The rows hold 9 crystals of space group I2_12_12_1. Their band gaps are calculated values, obtained with HSE06 in the unnamed plane-wave code. r2SCAN was used for the relaxation that preceded these calculations. Mean atomic masses follow from the formulas. They are not results of the calculations.

```
crystal,band gap (eV),mean atomic mass (u)
ZnHg2Te3,0.00,141.56
Zn2HgTe3,0.39,119.02
MgPbAsP,0.76,84.35
ZnSnAsP,1.15,72.50
ZnGeAsP,1.66,60.98
ZnSiAsP,1.81,49.84
AlAgTeSe,2.06,85.36
SnSeS,2.55,76.58
LiGaSeS,3.68,46.92
```

Band gap and mean atomic mass run in opposite directions, as a rule. A larger band gap mostly comes with a lower mean atomic mass. One exception is AlAgTeSe. Its band gap is larger than that of ZnSnAsP, 2.06 eV against 1.15 eV. Yet its mean atomic mass is higher, 85.36 u against 72.50 u. Replacing one element by the next in its group gives ZnSiAsP 1.81 eV, ZnGeAsP 1.66 eV, ZnSnAsP 1.15 eV. The band gap decreases each time. The largest band gap belongs to LiGaSeS (3.68 eV), and the smallest band gap to ZnHg2Te3 (0.00 eV).